# Computed minimum optical phonon frequency and elastic constant C12 of crystals of three elements

I computed minimum optical phonon frequency and elastic constant C12 for 9 crystals of three elements with PET-OMAD-S+D3(BJ), using UPET. The results are in the table. The mean atomic mass column comes straight from the formula.

```json
[
  {"crystal": "Sb2Te2S", "structure": "R3m", "min. optical phonon at Γ (cm⁻¹)": 57, "C12 (GPa)": 31.58, "mean atomic mass (u)": 106.2},
  {"crystal": "Cd2PI", "structure": "P3m1", "min. optical phonon at Γ (cm⁻¹)": 33, "C12 (GPa)": 43.98, "mean atomic mass (u)": 95.7},
  {"crystal": "ZrRhAs", "structure": "half-Heusler", "min. optical phonon at Γ (cm⁻¹)": 198, "C12 (GPa)": 148.63, "mean atomic mass (u)": 89.7},
  {"crystal": "Ga2SbAs", "structure": "P-4m2", "min. optical phonon at Γ (cm⁻¹)": 65, "C12 (GPa)": 25.93, "mean atomic mass (u)": 84.0},
  {"crystal": "Zn3TeSe2", "structure": "P6_3mc", "min. optical phonon at Γ (cm⁻¹)": 26, "C12 (GPa)": 48.97, "mean atomic mass (u)": 80.3},
  {"crystal": "ScInN2", "structure": "I4_1/amd", "min. optical phonon at Γ (cm⁻¹)": 148, "C12 (GPa)": 104.74, "mean atomic mass (u)": 46.9},
  {"crystal": "YSc6N7", "structure": "R-3m", "min. optical phonon at Γ (cm⁻¹)": 96, "C12 (GPa)": 89.32, "mean atomic mass (u)": 32.6},
  {"crystal": "Si3Ge3N8", "structure": "R-3m", "min. optical phonon at Γ (cm⁻¹)": 223, "C12 (GPa)": 133.90, "mean atomic mass (u)": 29.6},
  {"crystal": "GaB5N6", "structure": "P-62m", "min. optical phonon at Γ (cm⁻¹)": -102, "C12 (GPa)": 276.25, "mean atomic mass (u)": 17.3}
]
```

Of all entries, GaB5N6 has the highest elastic constant C12 (276.25 GPa) and Ga2SbAs the lowest (25.93 GPa). Where the mean atomic mass is higher, the elastic constant C12 is mostly lower. Compare ZrRhAs and YSc6N7. The mean atomic mass of ZrRhAs is higher (89.7 u against 32.6 u), but its elastic constant C12, 148.63 GPa, is higher than that of YSc6N7, 89.32 GPa. Cd2PI and Ga2SbAs break the tendency too. Cd2PI has the higher mean atomic mass (95.7 u against 84.0 u), yet its elastic constant C12 is higher (43.98 GPa against 25.93 GPa). Averaged over the 4 crystals that contain nitrogen, the elastic constant C12 is 151.05 GPa. For the others it is 59.82 GPa. In this table I list a negative frequency where the mode is imaginary. An imaginary mode means the structure is not stable in this form.